## Crystals of space group P3m1 and their calculated net spin moments per atom

Calculated net spin moments per atom for 11 crystals of space group P3m1 are given in the table. The calculations used PBE as implemented in GPAW 26.7.0. The mean atomic mass follows from the formula alone and was not calculated.

| crystal | mean atomic mass (u) | net moment per atom (μB) |
|---|---|---|
| Mn3TeS2 | 59.42 | 2.42 |
| Co3IrRu3 | 96.03 | 0.65 |
| Co3Rh2Ru | 80.61 | 0.87 |
| MnZnSe2 | 69.56 | 1.25 |
| Hf3NbFe8 | 89.59 | 0.97 |
| NiCuIr | 104.82 | 0.24 |
| VSnPbC | 97.22 | 0.43 |
| Co2Ir | 103.36 | 0.00 |
| Co2Ni2CuPd | 67.54 | 0.84 |
| Mn2NCl | 39.83 | 0.91 |
| CdCo3O4 | 44.15 | 1.13 |

Crystals with a larger net spin moment per atom tend to have a lower mean atomic mass, although the trend is not strict. Compare MnZnSe2 with Mn2NCl. The net spin moment per atom is 1.25 μB for MnZnSe2 and 0.91 μB for Mn2NCl, so it is larger for MnZnSe2, yet the mean atomic mass of MnZnSe2, 69.56 u, is higher than the 39.83 u of Mn2NCl.